# Lattice parameter a and lattice parameter b for a set of crystals of space group Cmm2 that contain carbon

Using PBE in VASP, I worked out the lattice parameter a and lattice parameter b for 15 crystals of space group Cmm2 that contain carbon, and these calculated values make up the table below.

```
crystal      a (Å)  b (Å)
Ta2Nb2CN3   5.7598  5.957
Ta2Nb2C3N   5.7505  6.053
Si3Ge2C3    6.6931  6.803
Si5GeC2     6.8692  7.039
Zr3NbGe2C2  7.0835  7.132
Zr3TaGe2C2  7.1162  7.147
NbSi3Ge2C2  6.2124  7.430
ZrSi3Ge2C2  6.1691  7.534
Zr2GeSn2C3  7.7175  7.724
Si3Ge2SnC2  6.3562  7.818
SiGe2Sn3C2  6.9312  8.154
Zn3Cd3C2S2  7.3824  8.174
Hf3Ge2PbC2  6.8080  8.726
Mo3Ge2PbC2  6.0019  8.739
Ta3Ge2PbC2  6.4072  8.856
```

Zr2GeSn2C3 comes out with the largest lattice parameter a in the table, 7.7175 Å, whilst Ta2Nb2C3N has the smallest lattice parameter a, 5.7505 Å. I could not find a clear connection between the lattice parameter b and the lattice parameter a in these results. The 4 crystals that contain niobium have a mean lattice parameter a of 6.2016 Å, whereas the others have a mean of 6.7684 Å.